Table of minimum direct gap and effective hole mass for crystals of three elements

With ABINIT, the minimum direct gap and effective hole mass were computed at the RPBE level for 10 crystals of three elements, which are collected in the following table. Relaxed structures from PBE served as input for the calculations reported here.

| crystal | structure | minimum direct gap (eV) | hole mass (mₑ) |
|---|---|---|---|
| Zr3Si5C8 | P3m1 | 0.90 | 0.37 |
| Si7GeC8 | P3m1 | 3.29 | 0.61 |
| VGaC2 | P6_3mc | 0.81 | 0.55 |
| MgSiP2 | I-42d | 1.45 | 0.35 |
| MgSnP2 | I-42d | 1.30 | 0.27 |
| HfSi7C8 | P3m1 | 1.08 | 0.83 |
| GeSnO3 | Amm2 | 2.18 | 1.80 |
| ZrSi7C8 | P3m1 | 0.71 | 0.32 |
| TaGaC2 | P6_3mc | 1.20 | 2.94 |
| ZnSiN2 | P3m1 | 0.70 | 0.64 |

In this table, the effective hole mass does not follow the minimum direct gap in any clear way. The largest effective hole mass in the table is found for TaGaC2 (2.94 mₑ), the smallest for MgSnP2 (0.27 mₑ). Averaged over the 6 crystals that contain silicon, the effective hole mass is 0.52 mₑ. For the other crystals the average is 1.39 mₑ.